Listed below are 10 crystals of two elements together with their density and volume per atom, as calculated with SVWN5 in VASP 6.6.1. The mean atomic mass is not a result of the calculations. It follows directly from the chemical formula.

```
crystal	density (g/cm³)	volume per atom (Å³)	mean atomic mass (u)
KF (rock salt)	2.80	17.23	29
SiC (wurtzite)	3.27	10.19	20
ZnS (zinc blende)	4.34	18.63	49
ZnS (P6_3mc)	4.35	18.62	49
GaN (wurtzite)	6.30	11.04	42
SnO2 (rutile)	7.02	11.89	50
PbTe (rock salt)	8.57	32.45	167
PbO (P4/nmm)	9.68	19.14	112
PtSe2 (CdI2 type)	10.17	19.21	118
HfO2 (Pca2_1)	10.99	10.60	70
```

On the whole, the volume per atom is larger in crystals whose mean atomic mass is higher, although not in every case. A counterexample is provided by HfO2 and KF. With a mean atomic mass of 70 u, HfO2 lies above KF at 29 u, but its volume per atom, at 10.60 Å³, is smaller than the 17.23 Å³ found for KF. The volume per atom is largest for PbTe (32.45 Å³) and smallest for SiC (10.19 Å³).